This page collects 13 point defects in crystals that contain tellurium together with their gap between filled and empty levels, maximum shift of a host atom and outward shift of the neighbours, which we calculated with PBEsol using VASP.

| crystal | crystal structure | defect | gap between filled and empty levels (eV) | max. shift of a host atom (Å) | mean outward shift of neighbours (Å) |
|---|---|---|---|---|---|
| Zn3CdHg3Te7 | R3m | Hg-on-Zn antisite (site 3 of 3), cell of 42 atoms | 0.00 | 0.159 | 0.1 |
| LiSbTe2 | P-3m1 | Sb-on-Te antisite, cell of 36 atoms | 0.00 | 0.129 | 0.0 |
| SnPbTe2 | P4/nmm | Pb vacancy, cell of 31 atoms | 0.00 | 0.114 | 0.0 |
| Sn2TeSe | R-3m | Te vacancy, cell of 27 atoms | 0.00 | 0.397 | −0.2 |
| Sn4PbTe5 | I4/mmm | Sn vacancy (site 1 of 2), cell of 29 atoms | 0.00 | 0.159 | 0.0 |
| Mg2HgTe2Se | I-4m2 | Mg vacancy, +2.4% biaxial strain in the (001) plane, cell of 29 atoms | 0.00 | 0.384 | −0.2 |
| MgZnHg3Te5 | Imm2 | Zn-on-Hg antisite (site 3 of 3), cell of 30 atoms | 0.16 | 0.176 | −0.2 |
| Sb4Te3Se3 | – | Te vacancy (site 1 of 3), sheet, cell of 19 atoms | 0.32 | 0.250 | −0.1 |
| Cd4Te2SeS | Pmm2 | Se-on-Te antisite, cell of 32 atoms | 0.39 | 0.138 | −0.1 |
| Cd2TeSe | P-4m2 | Te-on-Se antisite, cell of 32 atoms | 0.46 | 0.135 | 0.1 |
| Cs2TeCl6 | Fm-3m | Cl vacancy, cell of 35 atoms | 0.52 | 0.229 | −0.2 |
| Zn6Te5Se | P3m1 | Te vacancy (site 1 of 5), cell of 35 atoms | 0.63 | 0.833 | −0.4 |
| Zn4TeSe2S | P-42m | Se-on-S antisite, cell of 32 atoms | 1.03 | 0.096 | 0.1 |

Of all the crystals in the table, the Te vacancy in Zn6Te5Se has the largest maximum shift of a host atom at 0.833 Å, while the Se-on-S antisite in Zn4TeSe2S has the smallest at 0.096 Å. Crystals with a larger maximum shift of a host atom mostly have a smaller outward shift of the neighbours, although the trend is not strict. The tendency does not hold for the Hg-on-Zn antisite in Zn3CdHg3Te7 and the Sb-on-Te antisite in LiSbTe2. Although the maximum shift of a host atom of the Hg-on-Zn antisite in Zn3CdHg3Te7 is larger (0.159 Å against 0.129 Å), its outward shift of the neighbours is larger than that of the Sb-on-Te antisite in LiSbTe2 (0.1 Å against 0.0 Å). Likewise, the Te vacancy in Sb4Te3Se3 has a larger maximum shift of a host atom than the Zn-on-Hg antisite in MgZnHg3Te5, with 0.250 Å against 0.176 Å, and still its outward shift of the neighbours of −0.1 Å is larger than the −0.2 Å found for the Zn-on-Hg antisite in MgZnHg3Te5.